Work function and density of states near the Fermi level for a set of films with (111) faces

For 13 films with (111) faces, the work function and density of states near the Fermi level were calculated with PBE using PySCF, and the results are collected in the following table. Relaxed structures were taken from a prior step with PBEsol.

```json
[
  {"crystal": "PtRu3(111)", "crystal structure": "Cu3Au type", "film": "6.6 Å", "work function (eV)": 5.169, "DOS within 0.2 eV of the Fermi level (states/eV per atom)": 1.2},
  {"crystal": "Cu(111)", "crystal structure": "–", "film": "8 Å, Cu at the surface", "work function (eV)": 4.824, "DOS within 0.2 eV of the Fermi level (states/eV per atom)": 0.3},
  {"crystal": "Zr(111)", "crystal structure": "fcc", "film": "12.9 Å", "work function (eV)": 4.443, "DOS within 0.2 eV of the Fermi level (states/eV per atom)": 1.4},
  {"crystal": "Al3Rh(111)", "crystal structure": "Cu3Au type", "film": "8.9 Å", "work function (eV)": 4.417, "DOS within 0.2 eV of the Fermi level (states/eV per atom)": 0.4},
  {"crystal": "W(111)", "crystal structure": "bcc", "film": "7.3 Å", "work function (eV)": 4.225, "DOS within 0.2 eV of the Fermi level (states/eV per atom)": 0.9},
  {"crystal": "Al2In4Au3(111)", "crystal structure": "–", "film": "11 Å, Al at the surface", "work function (eV)": 4.205, "DOS within 0.2 eV of the Fermi level (states/eV per atom)": 0.4},
  {"crystal": "Li2InCd(111)", "crystal structure": "–", "film": "8 Å, In at the surface", "work function (eV)": 4.165, "DOS within 0.2 eV of the Fermi level (states/eV per atom)": 0.4},
  {"crystal": "In2Pt3Sn4(111)", "crystal structure": "–", "film": "11 Å, In at the surface", "work function (eV)": 4.127, "DOS within 0.2 eV of the Fermi level (states/eV per atom)": 0.4},
  {"crystal": "PtSn2(111)", "crystal structure": "–", "film": "11 Å, Sn at the surface", "work function (eV)": 4.121, "DOS within 0.2 eV of the Fermi level (states/eV per atom)": 0.4},
  {"crystal": "Mo(111)", "crystal structure": "–", "film": "10 Å, Mo at the surface", "work function (eV)": 4.112, "DOS within 0.2 eV of the Fermi level (states/eV per atom)": 0.7},
  {"crystal": "LiCd(111)", "crystal structure": "–", "film": "8 Å, Cd at the surface", "work function (eV)": 3.959, "DOS within 0.2 eV of the Fermi level (states/eV per atom)": 0.4},
  {"crystal": "Ta(111)", "crystal structure": "bcc", "film": "7.6 Å", "work function (eV)": 3.860, "DOS within 0.2 eV of the Fermi level (states/eV per atom)": 1.2},
  {"crystal": "Li2ZnCd(111)", "crystal structure": "–", "film": "8 Å, Zn at the surface", "work function (eV)": 2.670, "DOS within 0.2 eV of the Fermi level (states/eV per atom)": 0.5}
]
```

The work function spans from 2.670 eV for Li2ZnCd(111) up to 5.169 eV for PtRu3(111). Here, work function and density of states near the Fermi level vary without any clear connection between them.